# Crystals of space group Cm: effective electron mass and band gap

This table gives the effective electron mass and band gap of 7 crystals of space group Cm as calculated with LDA in GPAW. The structures used here had been relaxed beforehand with a different method, r2SCAN. The column of mean atomic mass comes from the formula, not from the calculations.

```
crystal        electron mass (mₑ)  mean atomic mass (u)  band gap (eV)
Ga4As3P                     0.046                    67           0.60
Cd3HgS4                     0.058                    83           0.43
Zn3HgSe2S2                  0.071                    77           0.48
Ge3Sb2Te3Se2S               0.152                    94           0.38
Ge5Te4S                     0.231                    91           0.48
HgPb3Se2S2                  0.283                   131           0.36
Sc2Ge2Te3S2                 0.638                    76           0.72
```

Of all crystals in the table, Sc2Ge2Te3S2 has the largest band gap, at 0.72 eV, and HgPb3Se2S2 the smallest, at 0.36 eV. As a rule, where the band gap is larger, the mean atomic mass is lower. The band gap of Ge5Te4S is larger than that of Cd3HgS4, 0.48 eV compared with 0.43 eV, and still its mean atomic mass is higher: 91 u for Ge5Te4S, 83 u for Cd3HgS4.